## Band gap, effective electron mass and effective hole mass, crystals of space group Cmmm

10 crystals of space group Cmmm. Columns: band gap, effective electron mass and effective hole mass. Values calculated with mBJ, run in VASP 6.6.1. Structures relaxed beforehand with r2SCAN. The mean atomic mass needs no calculation and is given from the formula.

| crystal | band gap (eV) | electron mass (mₑ) | hole mass (mₑ) | mean atomic mass (u) |
|---|---|---|---|---|
| Ca2Cl2O | 4.78 | 1.152 | 2.304 | 33.4 |
| TaInO4 | 4.05 | 0.959 | 2.250 | 60.0 |
| NbInO4 | 3.09 | 0.990 | 2.241 | 45.3 |
| VInO4 | 1.60 | 1.169 | 2.192 | 38.3 |
| Hf2GeSnO8 | 3.71 | 0.413 | 2.148 | 56.4 |
| NbAlO4 | 2.35 | 1.112 | 1.942 | 30.6 |
| TaAlO4 | 3.28 | 1.070 | 1.892 | 45.3 |
| GeSnO4 | 2.96 | 0.289 | 1.647 | 42.6 |
| HfSn2Pb3O9 | 3.77 | 0.385 | 0.714 | 78.8 |
| NbBiO4 | 1.98 | 0.716 | 0.411 | 61.0 |

In most rows a higher mean atomic mass goes with a smaller effective electron mass. Counterexample: mean atomic mass of TaInO4 is higher than that of GeSnO4 (60.0 u, 42.6 u), yet the effective electron mass of TaInO4 is larger (0.959 mₑ, 0.289 mₑ).

Of all entries, VInO4 has the largest effective electron mass and GeSnO4 the smallest (1.169 mₑ and 0.289 mₑ). 3 crystals contain tin. Their mean effective electron mass is 0.362 mₑ, against 1.024 mₑ for the rest.